# Computed values for crystals of space group R3m: band gaps

I calculated the band gaps of 13 crystals of space group R3m with PBE0, using VASP 6.6.1, and put the results in the table below. The crystal structures come from a prior r2SCAN relaxation. The mean atomic mass column comes straight from the chemical formula, not from the calculations.

| crystal | mean atomic mass (u) | band gap (eV) |
|---|---|---|
| NaCNO | 16 | 6.735 |
| SiC | 20 | 3.647 |
| NaPCO | 20 | 4.169 |
| MgZnO2 | 30 | 4.080 |
| AlBAsN | 32 | 1.710 |
| Si7Sn | 39 | 1.106 |
| Zn4CdS5 | 53 | 3.407 |
| CuSiSbS | 61 | 1.665 |
| AlCuSe2 | 62 | 0.866 |
| Mg2TeSe | 64 | 3.257 |
| InAlSb2 | 96 | 1.690 |
| CdHg3S4 | 105 | 1.212 |
| Cd2TeSe | 108 | 1.661 |

NaCNO has the largest band gap in the table at 6.735 eV, and AlCuSe2 has the smallest band gap at 0.866 eV. Crystals with a higher mean atomic mass mostly have a smaller band gap, though not in every case. It doesn't hold for every pair. For Mg2TeSe I get a mean atomic mass of 64 u and a band gap of 3.257 eV, for Si7Sn a mean atomic mass of 39 u and a band gap of 1.106 eV, so Mg2TeSe has the higher mean atomic mass but its band gap is larger. Likewise, Cd2TeSe has a higher mean atomic mass than AlCuSe2 (108 u compared with 62 u), and still its band gap is larger, at 1.661 eV compared with 0.866 eV. Taking only the 3 crystals that contain oxygen, the average band gap is 4.995 eV. The remaining crystals average 2.022 eV.